The following table gives calculated values of mean nearest-neighbour distance and density for 9 crystals that contain hafnium. The calculations were carried out in ABINIT at the WC level. The mean atomic mass listed for each crystal follows from its formula alone and does not come from the calculations.

```
crystal,mean nearest-neighbour distance (Å),density (g/cm³),mean atomic mass (u)
HfSiO4 (Cmmm),1.844,7.424,45.1
BaSrHf2O6 (P4/mmm),2.225,8.005,67.8
HfNbC2 (P4/mmm),2.260,10.540,73.9
HfC (rock salt),2.307,12.879,95.3
HfTaC2 (P4/mmm),2.255,13.769,95.9
HfN (NiAs type),2.254,13.991,96.2
SrHfSb2Se2 (P4mm),2.851,7.373,111.3
SrHfSb2Te2 (P4mm),3.050,7.649,127.5
HfRu (CsCl type),2.784,13.979,139.8
```

Of all the crystals listed, SrHfSb2Te2 shows the largest mean nearest-neighbour distance (3.050 Å) and HfSiO4 the smallest (1.844 Å). The mean atomic mass and the mean nearest-neighbour distance broadly rise together: crystals whose mean atomic mass is higher usually also have a larger mean nearest-neighbour distance. An exception to the trend appears when HfN is compared with HfNbC2. The mean atomic mass of HfN, 96.2 u, is higher than that of HfNbC2, 73.9 u, and still its mean nearest-neighbour distance is smaller, 2.254 Å against 2.260 Å.